### Calculated band gap, minimum optical phonon frequency, Young's modulus and density of crystals that contain antimony

The following table contains calculated values of band gap, minimum optical phonon frequency, Young's modulus and density for 15 crystals that contain antimony. The calculations were carried out in CP2K with PBE.

| crystal | structure | band gap (eV) | min. optical phonon at Γ (cm⁻¹) | Young's modulus (GPa) | density (g/cm³) |
|---|---|---|---|---|---|
| K2NbSbO6 | Fm-3m | 1.38 | 117 | 263 | 4.86 |
| B2SbAs | P-4m2 | 0.88 | 156 | 230 | 5.59 |
| TaFeSb | half-Heusler | 0.86 | 175 | 223 | 11.20 |
| InBSbP | R3m | 0.51 | 66 | 109 | 5.12 |
| Al3SbAs2 | Imm2 | 1.24 | 77 | 91 | 3.79 |
| Sr6BiSbN2 | Fm-3m | 0.19 | 33 | 88 | 5.09 |
| Al2InSbP2 | P3m1 | 0.38 | 47 | 86 | 3.80 |
| Al4Sb3As | P-43m | 0.70 | 71 | 80 | 3.98 |
| LaAgBiSb | P4/nmm | 0.00 | 42 | 77 | 8.48 |
| Sr4Sb2O | I4/mmm | 1.01 | 67 | 69 | 4.59 |
| AlInSbN | Pmm2 | 0.00 | 78 | 66 | 5.38 |
| GaIn2Sb2As | Imm2 | 0.00 | 40 | 59 | 5.31 |
| Li6BiSb | R-3m | 0.47 | 56 | 58 | 4.19 |
| AlGaIn2Sb4 | Cm | 0.00 | 35 | 56 | 5.05 |
| CdSb2 | Pna2_1 | 0.53 | 18 | 37 | 5.22 |

When the crystals are compared in pairs, the one with the higher Young's modulus usually also has the higher minimum optical phonon frequency. The trend does not hold everywhere. Compared with AlInSbN, Sr6BiSbN2 has a higher Young's modulus (88 GPa against 66 GPa), but its minimum optical phonon frequency is lower (33 cm⁻¹ against 78 cm⁻¹). The Young's modulus ranges from 37 GPa for CdSb2 to 263 GPa for K2NbSbO6.

Volumes calculated with PBE are usually slightly larger than measured ones, so the densities come out slightly too low.